The table lists 16 crystals with the zinc-blende structure. For each, it gives the Debye temperature, lattice parameter a and elastic constant C11. The values were calculated with MACE-MPA-0 in MACE.

```
crystal  elastic Debye temperature (K)   a (Å)  C11 (GPa)
CuCl                            186.94  5.4317       44.2
MgTe                            182.99  6.4887       45.3
HgS                             162.72  6.0101       58.4
ZnTe                            209.70  6.2051       62.7
GeSn                            202.74  6.1077       69.8
GaAs                            295.51  5.7391       92.0
InP                             279.84  5.9792       92.9
CdO                             221.23  5.1503      100.0
SiGe                            395.89  5.5787      115.4
GaP                             386.55  5.5075      120.6
AlP                             529.05  5.4893      131.0
MgO                             624.36  4.6036      146.9
BSb                             401.61  5.3013      198.6
BP                              820.97  4.5285      213.5
GaN                             589.77  4.5378      222.1
AlN                             907.51  4.4085      298.6
```

The Debye temperature ranged from 162.72 K for HgS to 907.51 K for AlN. Elastic constant C11 and Debye temperature tended to rise together. A higher elastic constant C11 usually came with a higher Debye temperature. Compare HgS with CuCl. The elastic constant C11 of HgS was 58.4 GPa, that of CuCl was 44.2 GPa. The Debye temperature came to 162.72 K and 186.94 K. So the Debye temperature of HgS was lower, against the tendency.